The table below holds calculated values of density and volume per atom for 9 crystals that contain aluminium. All of them come from PBEsol runs in VASP 6.6.1.

| crystal | density (g/cm³) | volume per atom (Å³) |
|---|---|---|
| MnAlCo2 (P4/mmm) | 7.44 | 11.142 |
| AlNi2 (P-3m1) | 7.14 | 11.188 |
| Y3Sc2AlN6 (P3m1) | 5.28 | 12.253 |
| YAlN2 (P-4m2) | 4.31 | 13.864 |
| AlCuSn (Ima2) | 6.75 | 17.161 |
| Al8CuRuMo2 (Pmm2) | 4.51 | 17.560 |
| Al4In2As3P3 (Cm) | 3.91 | 23.214 |
| Al3BSb4 (Amm2) | 4.56 | 26.341 |
| Al4InSb2As3 (R3m) | 4.34 | 26.461 |

Crystals with a larger volume per atom mostly have a lower density. Al3BSb4 breaks the pattern relative to YAlN2. Its volume per atom is larger (26.341 Å³ against 13.864 Å³), and still its density is higher (4.56 g/cm³ against 4.31 g/cm³). We compare the two factors of the density. The volume per atom of Al3BSb4 is larger, which lowers its density, but its mean atomic mass of 72.35 u exceeds the 35.98 u of YAlN2 by enough that Al3BSb4 is still the denser crystal. The tendency fails again for Al4InSb2As3 against Al4In2As3P3. With 26.461 Å³, Al4InSb2As3 has a larger volume per atom than Al4In2As3P3 with 23.214 Å³, while its density, 4.34 g/cm³, is higher than the 3.91 g/cm³ of Al4In2As3P3. Why is Al4InSb2As3 denser despite its larger volume per atom? Its atoms weigh 69.10 u on average, while those of Al4In2As3P3 weigh 54.60 u, and this higher mass outweighs the larger volume. Of all entries, Al4InSb2As3 reaches the largest volume per atom (26.461 Å³), while MnAlCo2 stays at the smallest (11.142 Å³).